**Calculated Debye temperature, bulk modulus and maximum zone-centre phonon frequency without LO shift of crystals of space group C222**

We calculate the Debye temperature, bulk modulus and maximum zone-centre phonon frequency without LO shift of 10 crystals of space group C222 with SevenNet-l3i5, using SevenNet, and collect the results in the table below.

```
crystal    elastic Debye temperature (K)  bulk modulus (GPa)  max. phonon at Γ, no LO shift (cm⁻¹)
Ta2NbSi6                             441               180.5                                   383
Zr3HfO8                              368               177.0                                   774
ZrHfGe2O8                            429               164.3                                   826
Ti3NbO8                              426               154.4                                   659
HfTa2Ge6                             336               130.8                                   253
TiCr2Ge6                             361               119.2                                   287
NiPdSn8                              129                53.1                                   129
CoCuSn8                              134                52.5                                   153
GaInSb2                              174                47.3                                   126
NiAuSn8                              117                45.9                                   130
```

Of all crystals listed, Ta2NbSi6 shows the highest bulk modulus, at 180.5 GPa, while NiAuSn8 shows the lowest, at 45.9 GPa. The Debye temperature mostly increases along with the bulk modulus: a higher bulk modulus usually comes with a higher Debye temperature. NiPdSn8 departs from this trend: its bulk modulus is higher than that of GaInSb2 (53.1 GPa against 47.3 GPa), yet its Debye temperature is lower (129 K against 174 K). The 3 crystals that contain tin have a mean bulk modulus of 50.5 GPa, and the others one of 139.1 GPa.